### Bulk modulus and shear modulus calculated for crystals that contain nitrogen

The table below lists the bulk modulus and shear modulus of 10 crystals that contain nitrogen, all calculated with SevenNet-l3i5 in SevenNet.

| crystal | structure | bulk modulus (GPa) | shear modulus (GPa) |
|---|---|---|---|
| MgZnCd4N4 | P4/mmm | 84.5 | 25.1 |
| Hf2TiC2N | P-3m1 | 236.0 | 148.9 |
| ZrTiN | Cmmm | 185.4 | 48.6 |
| Ti2TaN3 | Immm | 297.1 | 104.5 |
| Sc4Al2GaInN8 | Cmmm | 208.2 | 121.2 |
| Ta5WN6 | P-31m | 340.2 | 149.9 |
| Si3N4 | P6_3/m | 227.6 | 114.7 |
| YScIn2N4 | P2/m | 175.7 | 79.2 |
| YSc6AlN8 | Pm | 189.7 | 80.7 |
| Ta7WCN5 | Amm2 | 292.1 | 88.8 |

Crystals with a higher shear modulus mostly had a higher bulk modulus as well. The tendency did not hold for Sc4Al2GaInN8 and Ta7WCN5. Although the shear modulus of Sc4Al2GaInN8 was higher (121.2 GPa, compared with 88.8 GPa), its bulk modulus came out lower (208.2 GPa, compared with 292.1 GPa). We compared the 3 crystals that contain tantalum with the rest: their mean bulk modulus was 309.8 GPa, compared with 186.7 GPa for the others.